Crystals that contain tin: calculated density of states near the Fermi level, maximum atomic spin moment and degree of spin polarisation near the Fermi level

The table below lists the density of states near the Fermi level, maximum atomic spin moment and degree of spin polarisation near the Fermi level of 6 crystals that contain tin, calculated with LDA in GPAW 26.7.0. Structures used here had been relaxed beforehand with rev-vdW-DF2.

```
crystal             DOS within 0.2 eV of the Fermi level (states/eV per atom)  max. spin moment of an atom (μB)  degree of spin polarisation (%)
HfVSnSe6 (P3m1)                                                         0.355                             1.213                             63.8
MoSiSnO6 (R3)                                                           0.373                             1.549                             99.9
TiVSnSe6 (P3m1)                                                         0.403                             1.131                             42.9
VSnSe2S2 (P3m1)                                                         0.411                             1.090                             76.6
ReSnSe4 (P-3m1)                                                         0.547                             0.670                             34.0
Ti2Si3Sn2C3 (P3m1)                                                      0.629                             0.245                              7.7
```

Density of states near the Fermi level ranges from 0.355 states/eV per atom for HfVSnSe6 up to 0.629 states/eV per atom for Ti2Si3Sn2C3. As a general tendency, a higher density of states near the Fermi level goes with a smaller maximum atomic spin moment in this table. Against the tendency, MoSiSnO6 shows a higher density of states near the Fermi level than HfVSnSe6 (0.373 states/eV per atom vs. 0.355 states/eV per atom), while its maximum atomic spin moment is larger (1.549 μB vs. 1.213 μB). Splitting the table, the 3 crystals that contain vanadium average 0.390 states/eV per atom in density of states near the Fermi level, while the remaining ones average 0.516 states/eV per atom. Calculations of this kind do not show whether all of these crystals can be made, and some exist only on paper.